This entry collects Poisson's ratio, density of states near the Fermi level, shear modulus and Debye temperature of 11 crystals of space group Cmmm, each obtained with r2SCAN in the unnamed code.

| crystal | Poisson's ratio | DOS within 0.2 eV of the Fermi level (states/eV per atom) | shear modulus (GPa) | elastic Debye temperature (K) |
|---|---|---|---|---|
| ZrNb | 0.402 | 1.7 | 26.06 | 229.65 |
| TaW | 0.373 | 0.7 | 70.54 | 259.31 |
| AgMo3 | 0.369 | 0.6 | 60.07 | 322.13 |
| TaIrO4 | 0.398 | 0.2 | 59.61 | 354.20 |
| LaWO4 | 0.365 | 0.4 | 51.50 | 363.11 |
| TiMo3 | 0.312 | 0.8 | 96.69 | 439.08 |
| TaAl6W | 0.218 | 0.3 | 104.90 | 507.96 |
| ScWO4 | 0.314 | 0.3 | 93.70 | 538.86 |
| Zr3HfN4 | 0.252 | 0.3 | 158.51 | 612.75 |
| Ta3NbC4 | 0.223 | 0.3 | 223.99 | 618.66 |
| Ti3NbN4 | 0.239 | 0.4 | 191.49 | 857.69 |

As a rule, though not strictly, the shear modulus falls as the Poisson's ratio rises in this table. Compare TaW with LaWO4: the Poisson's ratio is 0.373 against 0.365, while the shear modulus is 70.54 GPa against 51.50 GPa, so the shear modulus of TaW is higher despite its higher Poisson's ratio.